We calculate the volume per atom and density of 8 crystals of two elements with PBEsol, running VASP, and collect the results in this table. The formula alone fixes the mean atomic mass, so this column is not a calculated result.

| crystal | volume per atom (Å³) | density (g/cm³) | mean atomic mass (u) |
|---|---|---|---|
| TiAl (rock salt) | 17.92 | 3.47 | 37 |
| SrB4 (I4/mmm) | 10.46 | 4.16 | 26 |
| CdSe2 (fluorite) | 23.93 | 6.25 | 90 |
| ScGa3 (Cu3Au type) | 16.62 | 6.35 | 64 |
| RbAu (CsCl type) | 32.72 | 7.17 | 141 |
| Pb2O (Pn-3m) | 25.95 | 9.18 | 143 |
| LuCd (CsCl type) | 23.56 | 10.13 | 144 |
| MgW (Cmmm) | 16.70 | 10.35 | 104 |

At 32.72 Å³, the volume per atom of RbAu is the largest in the table. SrB4 sits at the other end with 10.46 Å³. Crystals with a larger volume per atom mostly have a higher mean atomic mass as well. The tendency does not hold for RbAu and LuCd. Although RbAu has a larger volume per atom (32.72 Å³, against 23.56 Å³ for LuCd), its mean atomic mass of 141 u is lower than the 144 u of LuCd.